### Maximum zone-centre phonon frequency without LO shift, elastic constant C13 and heat capacity at 300 K of crystals that contain tin

For 7 crystals that contain tin, the maximum zone-centre phonon frequency without LO shift, elastic constant C13 and heat capacity at 300 K were calculated with PBEsol, using VASP, and are listed in the table.

```
crystal            max. phonon at Γ, no LO shift (cm⁻¹)  C13 (GPa)  isobaric heat capacity at 300 K (J/(K·mol of atoms))
ZnSnAs2 (I-42d)                                     239       46.7                                                 23.70
Ge2Sn (I4_1/amd)                                    242       40.0                                                 23.70
Cu2ZnSnS4 (I-42m)                                   343       66.7                                                 22.89
Si3Sn (R3m)                                         465       37.0                                                 21.40
Si5Sn (P3m1)                                        482       39.4                                                 20.94
CdSnO3 (R-3)                                        596       95.2                                                 20.18
MgSnO3 (R-3)                                        615       83.0                                                 19.08
```

Crystals with a higher heat capacity at 300 K tend to have a lower maximum zone-centre phonon frequency without LO shift.